## Data on films that contain rubidium: electron affinity and band gap

All electron affinity and band gap values for the 6 films that contain rubidium below were calculated in VASP at the HSE03 level. The crystal structures used here had been relaxed beforehand with PBE.

| crystal | crystal structure | film | electron affinity (eV) | band gap (eV) |
|---|---|---|---|---|
| CsRb2Bi(0001) | – | 12 Å, Cs at the surface | 1.781 | 0.3 |
| Rb2KBi(0001) | – | 12 Å, K at the surface | 2.230 | 0.4 |
| Rb2KScH6(110) | Fm-3m | 13.0 Å | 1.509 | 3.7 |
| RbKIBr(110) | P4/mmm | 10.6 Å | 1.575 | 4.8 |
| CsRbClF(110) | P4mm | 6.3 Å | 1.078 | 5.5 |
| RbAsF6(11-20) | R-3 | 11.7 Å | 3.969 | 7.0 |

The electron affinity ranges from 1.078 eV for CsRbClF(110) up to 3.969 eV for RbAsF6(11-20). No evident connection between the electron affinity and the band gap emerges from these data.